This table gathers calculated values of distance to the site's neighbours and substitution energy for 18 point defects in crystals that contain indium. The calculations used SevenNet-0 and were run in SevenNet.

```
crystal     crystal structure                                                               defect  mean distance to neighbours (Å)  substitution energy (eV)
AlGaIn5N7                 R3m                                            C-doped, cell of 42 atoms                            2.178                     2.494
Sc2AlInN4                C2/m                                           Ga-doped, cell of 32 atoms                            2.211                     2.020
In2Ge2O7                 C2/m                                           Bi-doped, cell of 33 atoms                            2.113                     3.604
InCuO2                   R-3m                                           Ga-doped, cell of 28 atoms                            2.045                    -0.545
InP                     I-4m2  Si-doped, −1.5% biaxial strain in the (001) plane, cell of 32 atoms                            2.577                     1.173
In2Se3                      –                                    As-doped, sheet, cell of 30 atoms                            2.700                     1.097
In2AsP                  P-4m2                                            S-doped, cell of 32 atoms                            2.642                    -0.516
Ga3InO6                    R3                                           Si-doped, cell of 40 atoms                            1.867                    -1.213
AlInAsP                  P3m1                                            S-doped, cell of 36 atoms                            2.528                    -0.381
In3As2P                  P3m1                                            S-doped, cell of 24 atoms                            2.670                    -0.471
ZnInAsSe                  R3m                                           Cd-doped, cell of 28 atoms                            2.713                     0.037
ScGaInN3                 P3m1                                           Ge-doped, cell of 24 atoms                            1.959                     0.350
GaInSe2                     –                                    Cd-doped, sheet, cell of 36 atoms                            2.683                     0.567
In2O3                    R-3c                                           Li-doped, cell of 30 atoms                            2.293                     2.770
ScAlIn2O6                  R3                                           Zn-doped, cell of 40 atoms                            2.150                     4.946
Al2GaInN4               P-42m                                           Ti-doped, cell of 32 atoms                            1.963                    -2.140
AlGa2In2P5                R3m                                           Pb-doped, cell of 30 atoms                            2.650                     1.155
AlInO3                    R3c                                           Ge-doped, cell of 40 atoms                            1.983                     0.554
```

- Here the distance to the site's neighbours and the substitution energy appear largely unrelated.
- The substitution energy ranges from -2.140 eV for Ti-doped Al2GaInN4 to 4.946 eV for Zn-doped ScAlIn2O6.
- On average, the substitution energy is 2.439 eV for the 3 crystals that contain scandium and 0.546 eV for the others.

The defects carry no charge, and their energies are taken relative to the pure elements as the source and sink of atoms.